7 crystals of space group P3m1 were calculated with PBEsol in VASP 6.6.1. The table gives their density of states near the Fermi level, formation energy, density and basal-plane Drude plasma energy.

| crystal | DOS within 0.2 eV of the Fermi level (states/eV per atom) | formation energy (eV/atom) | density (g/cm³) | basal-plane Drude plasma energy (eV) |
|---|---|---|---|---|
| NbMoSiC | 0.699 | -0.258 | 7.34 | 3.592 |
| WMoC | 0.462 | -0.084 | 13.10 | 6.200 |
| NiAuSnBi | 0.468 | -0.151 | 11.75 | 6.680 |
| NbAlN2 | 0.442 | -1.002 | 5.18 | 3.252 |
| HfTi2CN2 | 0.353 | -1.616 | 8.48 | 6.059 |
| PdTeSe | 0.442 | -0.356 | 8.09 | 5.587 |
| CuAgSn2 | 0.438 | 0.153 | 8.42 | 8.421 |

CuAgSn2 has the highest formation energy in the table, 0.153 eV/atom, and HfTi2CN2 the lowest, -1.616 eV/atom. Where the basal-plane Drude plasma energy is higher, the formation energy is usually higher too. Counterexample: HfTi2CN2, basal-plane Drude plasma energy 6.059 eV, formation energy -1.616 eV/atom, against NbMoSiC, basal-plane Drude plasma energy 3.592 eV, formation energy -0.258 eV/atom. The basal-plane Drude plasma energy is higher for HfTi2CN2, the formation energy lower.